Computed density of states near the Fermi level and Fermi velocity for crystals of the CsCl type

For this table we took 7 crystals of the CsCl type and ran PBE calculations in CP2K 2026.2 to get their density of states near the Fermi level and Fermi velocity. Before any of this, the crystal structures had been relaxed with PBEsol. The mean atomic mass was simply worked out from each formula and was not part of the calculated results.

```
crystal  mean atomic mass (u)  DOS within 0.2 eV of the Fermi level (states/eV per atom)  mean Fermi velocity (×10⁵ m/s)
InBi                    161.9                                                      0.583                           11.32
ZrRu                     96.1                                                      0.312                            7.09
FeRh                     79.4                                                      0.943                            3.17
GaRu                     85.4                                                      0.867                            4.93
TiAu                    122.4                                                      1.253                            2.78
VMn                      52.9                                                      0.339                            5.56
NaS                      27.5                                                      0.866                            5.11
```

Crystals whose density of states near the Fermi level was higher usually had a Fermi velocity that was lower, with some exceptions. InBi and ZrRu were among the cases that broke the trend. With 0.583 states/eV per atom, InBi had a density of states near the Fermi level that was higher than the 0.312 states/eV per atom of ZrRu, and still its Fermi velocity of 11.32 ×10⁵ m/s was higher than the 7.09 ×10⁵ m/s of ZrRu. Of all the crystals, InBi had the highest Fermi velocity, 11.32 ×10⁵ m/s, and TiAu had the lowest Fermi velocity, 2.78 ×10⁵ m/s.